The table below gives lattice parameter b and lattice parameter a for 9 crystals of space group Immm that contain nitrogen. All values were obtained from PBE calculations carried out in SIESTA 5.4.2.

```
crystal     b (Å)   a (Å)
In3As2N    5.5150  3.5536
In3P2N     5.3586  3.6232
Sc2BiN3    4.8359  3.3129
YSc2N3     4.6808  3.2861
Zr4HfN5    4.5951  3.2464
Zr2Nb3CN4  4.4879  3.1976
Hf2Nb3CN4  4.4583  3.1782
Ti2Nb3CN4  4.3656  3.0842
HfTi4N5    4.3332  3.0614
```

Crystals with a larger lattice parameter a tend to have a larger lattice parameter b as well, although the trend is not strict. Compared with In3As2N, In3P2N has a larger lattice parameter a (3.6232 Å versus 3.5536 Å) but a lattice parameter b that is smaller (5.3586 Å versus 5.5150 Å), contrary to the general tendency.